Here we collect the formation energy and elastic constant C12 of 6 crystals that contain platinum. The values come from calculations with PBE+D3(BJ), run in VASP.

\begin{tabular}{lrrr}
\hline
crystal & structure & formation energy (eV/atom) & C12 (GPa) \\
\hline
PtSeS & P-3m1 & -0.4011 & 63.59 \\
HfPtSe3S & P3m1 & -0.9300 & 35.84 \\
PtTeSe & P3m1 & -0.3840 & 59.89 \\
PtS2 & CdI2 type & -0.4644 & 65.22 \\
PtSnS4 & P3m1 & -0.4772 & 46.24 \\
PtSn2S6 & P-3m1 & -0.4976 & 42.19 \\
\hline
\end{tabular}

The formation energy tends to follow the elastic constant C12. When the elastic constant C12 is higher, the formation energy is mostly higher. PtS2 and PtTeSe break the pattern. The elastic constant C12 is 65.22 GPa for PtS2 and 59.89 GPa for PtTeSe. The formation energy is -0.4644 eV/atom for PtS2 and -0.3840 eV/atom for PtTeSe, so that of PtS2 is lower. The formation energy ranges from -0.9300 eV/atom for HfPtSe3S to -0.3840 eV/atom for PtTeSe.